For 7 point defects in crystals that contain titanium, the outward shift of the neighbours, gap between filled and empty levels and maximum atomic spin moment listed here come from calculations with r2SCAN, carried out in VASP 6.6.1.

\begin{tabular}{lrrrrr}
\hline
crystal & crystal structure & defect & mean outward shift of neighbours (Å) & gap between filled and empty levels (eV) & max. spin moment of an atom (μB) \\
\hline
TiCoSb & half-Heusler & Ti-on-Sb antisite, cell of 24 atoms & -0.10 & 0.000 & 0.4 \\
TiVO3 & R3c & Ti-on-V antisite, cell of 40 atoms & -0.03 & 0.000 & 2.3 \\
SrTiO3 & cubic perovskite & Sr vacancy, cell of 34 atoms & 0.08 & 0.000 & 0.1 \\
ZrTi2Pb3O9 & Pmm2 & Zr-on-Pb antisite (site 1 of 2), cell of 30 atoms & -0.10 & 0.070 & 0.4 \\
Li2TiO3 & C2/c & Li-on-Ti antisite, cell of 36 atoms & 0.04 & 0.133 & 0.6 \\
TiGeO4 & P-42\_1m & Ge vacancy, cell of 23 atoms & 0.17 & 0.144 & 0.8 \\
HfTiO4 & I-4m2 & Hf vacancy, cell of 29 atoms & 0.17 & 0.256 & 1.1 \\
\hline
\end{tabular}

In most cases, the crystals with the larger gap between filled and empty levels are also the ones with the larger outward shift of the neighbours. Not every crystal follows suit. Although the Zr-on-Pb antisite in ZrTi2Pb3O9 exceeds the Sr vacancy in SrTiO3 in gap between filled and empty levels, with 0.070 eV against 0.000 eV, its outward shift of the neighbours of -0.10 Å is smaller than that of the Sr vacancy in SrTiO3, which is 0.08 Å.